### Maximum atomic spin moment, gap between filled and empty levels and substitution energy across point defects in crystals that contain sulfur

The table lists maximum atomic spin moment, gap between filled and empty levels and substitution energy for 6 point defects in crystals that contain sulfur. All values were calculated with r2SCAN in VASP.

```
crystal,crystal structure,defect,max. spin moment of an atom (μB),gap between filled and empty levels (eV),substitution energy (eV)
Cr2S3,R-3,"Br-doped, cell of 30 atoms",3.4,0.00,0.4
Cu2ZnSnS4,I-4,"Ni-doped, cell of 32 atoms",1.1,0.00,1.2
ZnS,zinc blende,"Pt-doped, cell of 32 atoms",0.9,0.00,3.4
Zn2CdS3,I-4m2,"As-doped, cell of 30 atoms",0.3,0.53,2.5
SrAlGaS4,P4/nbm,"Sn-doped, cell of 28 atoms",0.2,0.48,3.8
BiAs2S4,P1,"Ge-doped, cell of 28 atoms",0.2,0.37,0.6
```

The trend is negative. A larger gap between filled and empty levels usually comes with a smaller maximum atomic spin moment. The trend fails for As-doped Zn2CdS3 and Ge-doped BiAs2S4. By gap between filled and empty levels, As-doped Zn2CdS3 is ahead: 0.53 eV against 0.37 eV. By maximum atomic spin moment, the result is larger for As-doped Zn2CdS3: 0.3 μB against 0.2 μB.

All defects are in the neutral state. Energies are given for exchange of atoms with the pure elements.